Results for crystals of space group P-4m2: Poisson's ratio and mean nearest-neighbour distance

The table lists Poisson's ratio and mean nearest-neighbour distance for 9 crystals of space group P-4m2, calculated with r2SCAN in VASP. The mean atomic mass depends only on the formula of a crystal and is therefore not part of the calculated results.

```
crystal  mean atomic mass (u)  Poisson's ratio  mean nearest-neighbour distance (Å)
AgInTe2                119.47           0.3444                               2.7940
InCuSe2                 84.08           0.3358                               2.4737
GaInBi2                150.63           0.2926                               2.8101
AlInBi2                139.94           0.2886                               2.8084
In2SbAs                106.58           0.2874                               2.7145
In2SbP                  95.59           0.2873                               2.6561
InBAs2                  68.87           0.2542                               2.2842
Ga2SbAs                 84.03           0.2347                               2.5295
GaBSb2                  81.01           0.2190                               2.4200
```

As a rule, though not without exceptions, the Poisson's ratio is higher for crystals whose mean atomic mass is higher. A departure from this pattern is seen for GaInBi2 and AgInTe2. Their mean atomic masses are 150.63 u and 119.47 u, so GaInBi2 has the higher mean atomic mass, but the Poisson's ratios are 0.2926 and 0.3444, so the Poisson's ratio of GaInBi2 is lower. Although the mean atomic mass of InCuSe2 (84.08 u) is close to that of Ga2SbAs (84.03 u), the two differ noticeably in Poisson's ratio, with 0.3358 against 0.2347.